Results for point defects in crystals that contain oxygen, distance to the site's neighbours, gap between filled and empty levels, maximum atomic spin moment and change in volume per atom

The table below gives the distance to the site's neighbours, gap between filled and empty levels, maximum atomic spin moment and change in volume per atom of 10 point defects in crystals that contain oxygen, all calculated with r2SCAN in the unnamed code.

```
crystal	crystal structure	defect	mean distance to neighbours (Å)	gap between filled and empty levels (eV)	max. spin moment of an atom (μB)	change in volume (%)
GeNi2O4	spinel	Pb-doped, cell of 28 atoms	2.075	0.538	1.663	4.472
MgZnO2	C2/m	Au-doped, cell of 24 atoms	2.293	0.513	0.467	4.151
TiO2	rutile	3.12% Br	2.437	0.000	0.129	4.035
Ba2LaNbO6	C2/m	P-doped, cell of 40 atoms	2.538	0.797	0.497	3.278
Mg2ZrO4	I-42d	12.5% N	2.055	1.514	0.638	2.500
ZrO2	P2_1/c	Na-doped, cell of 24 atoms	2.327	0.755	0.801	1.818
Na2SO4	Fddd	N-doped, cell of 28 atoms	1.559	1.516	0.459	1.185
CaWO4	I4_1/a	25% Bi	2.454	0.000	0.252	1.136
ZnSiO3	Imm2	5.56% N	1.807	1.264	0.535	0.713
In2Si2O7	C2/m	Ti-doped, cell of 44 atoms	2.081	0.436	0.763	-1.084
```

Across these crystals, the distance to the site's neighbours says little about the change in volume per atom.